A table of crystals of space group P4/nmm: maximum atomic spin moment, density of states near the Fermi level, mean nearest-neighbour distance and degree of spin polarisation near the Fermi level

What follows is a set of 7 crystals of space group P4/nmm, with the maximum atomic spin moment, density of states near the Fermi level, mean nearest-neighbour distance and degree of spin polarisation near the Fermi level of each worked out by calculation with LDA in VASP.

| crystal | max. spin moment of an atom (μB) | DOS within 0.2 eV of the Fermi level (states/eV per atom) | mean nearest-neighbour distance (Å) | degree of spin polarisation (%) |
|---|---|---|---|---|
| PrClO | 1.90 | 3.366 | 2.535 | 100.00 |
| NdZnSbO | 2.95 | 2.646 | 2.485 | 95.78 |
| CoRuAs | 0.36 | 1.392 | 2.323 | 5.63 |
| CeZnSbO | 0.85 | 1.560 | 2.507 | 93.10 |
| CrCoAs | 1.74 | 1.071 | 2.335 | 53.74 |
| CdCoO2 | 2.52 | 0.986 | 2.035 | 75.12 |
| CoWAs | 0.17 | 0.959 | 2.342 | 5.68 |

PrClO has the highest density of states near the Fermi level in the table, 3.366 states/eV per atom, and CoWAs the lowest density of states near the Fermi level, 0.959 states/eV per atom. On the whole, crystals with a higher density of states near the Fermi level also have a higher degree of spin polarisation near the Fermi level, though the rule is not strict. The trend is not without exceptions. The density of states near the Fermi level of CoRuAs is higher than that of CdCoO2, 1.392 states/eV per atom compared with 0.986 states/eV per atom, but the degree of spin polarisation near the Fermi level of CoRuAs is lower: 5.63 % against 75.12 %. A mean density of states near the Fermi level of 1.102 states/eV per atom for the 4 crystals that contain cobalt compares with 2.524 states/eV per atom for all the others.